The densities of states near the Fermi level given here for 6 crystals of space group P-3m1 that contain nitrogen are results of HSE06 calculations run in the unnamed code. All crystal structures had previously been relaxed using r2SCAN. The mean atomic mass column is derived from the formula, not from the calculations.

```
crystal	mean atomic mass (u)	DOS within 0.2 eV of the Fermi level (states/eV per atom)
Hf3CN2	95.9	0.22
Zr3CN2	52.3	0.26
Sc2HfN3	51.7	0.15
Sc2ZrN3	37.2	0.14
Ti3CN2	30.6	0.31
Sc2TiN3	30.0	0.17
```

The density of states near the Fermi level and the mean atomic mass appear unrelated across these crystals. Of all entries, Ti3CN2 has the highest density of states near the Fermi level (0.31 states/eV per atom) and Sc2ZrN3 the lowest density of states near the Fermi level (0.14 states/eV per atom). In the series Ti3CN2 0.31 states/eV per atom, Zr3CN2 0.26 states/eV per atom, Hf3CN2 0.22 states/eV per atom, the density of states near the Fermi level falls at each step down the group. Crystals that contain carbon, 3 in number, have a mean density of states near the Fermi level of 0.26 states/eV per atom, while the rest average 0.15 states/eV per atom.